Maximum shift of a host atom and defect formation energy across a set of point defects in crystals that contain lithium

Here we look at 6 point defects in crystals that contain lithium. For each one, the maximum shift of a host atom and defect formation energy were computed with SevenNet-0, using SevenNet 0.13.0, and the results are collected in the table.

| crystal | crystal structure | defect | max. shift of a host atom (Å) | defect formation energy (eV) |
|---|---|---|---|---|
| LiBiF6 | R-3 | Li interstitial, cell of 33 atoms | 0.2 | −5.105 |
| Li2PtSb | F-43m | Sb vacancy, cell of 31 atoms | 0.9 | 0.972 |
| Li2CdPd | Heusler | Pd vacancy, cell of 31 atoms | 0.1 | 1.073 |
| Li2Fe2AsP | P4mm | As vacancy, cell of 23 atoms | 0.1 | 3.182 |
| NaLiAsPN4 | I-4 | Li vacancy, cell of 31 atoms | 0.1 | 3.234 |
| Li2IrReO6 | R-3 | Re vacancy, cell of 39 atoms | 1.1 | 6.150 |

Knowing the defect formation energy of a crystal in this table tells you little about its maximum shift of a host atom. The defect energies are for neutral defects, with atoms exchanged with the pure elements.